### Results of a calculation of density, mean nearest-neighbour distance and band gap for crystals that contain oxygen

We calculated the density, mean nearest-neighbour distance and band gap of 6 crystals that contain oxygen with PBEsol as implemented in CP2K, and the table that follows reports the values obtained. The mean atomic mass in the table is not a result of the calculations but follows directly from the chemical formula.

```json
[
  {"crystal": "AlGaIn2O6", "structure": "P-6m2", "density (g/cm³)": 6.12, "mean atomic mass (u)": 42, "mean nearest-neighbour distance (Å)": 1.9739, "band gap (eV)": 1.57},
  {"crystal": "InAuO2", "structure": "R-3m", "density (g/cm³)": 9.59, "mean atomic mass (u)": 86, "mean nearest-neighbour distance (Å)": 2.0809, "band gap (eV)": 0.00},
  {"crystal": "ZrGeO4", "structure": "P2_1/c", "density (g/cm³)": 5.61, "mean atomic mass (u)": 38, "mean nearest-neighbour distance (Å)": 1.9448, "band gap (eV)": 2.31},
  {"crystal": "GeO2", "structure": "P3_221", "density (g/cm³)": 4.26, "mean atomic mass (u)": 35, "mean nearest-neighbour distance (Å)": 1.7741, "band gap (eV)": 3.04},
  {"crystal": "TaO2", "structure": "P4_2/mnm", "density (g/cm³)": 10.24, "mean atomic mass (u)": 71, "mean nearest-neighbour distance (Å)": 1.9984, "band gap (eV)": 0.00},
  {"crystal": "RuO2", "structure": "P4_2/mnm", "density (g/cm³)": 7.06, "mean atomic mass (u)": 44, "mean nearest-neighbour distance (Å)": 1.9431, "band gap (eV)": 0.00}
]
```

A general tendency emerges from the data, in that a lower mean atomic mass is usually found in crystals with a larger band gap.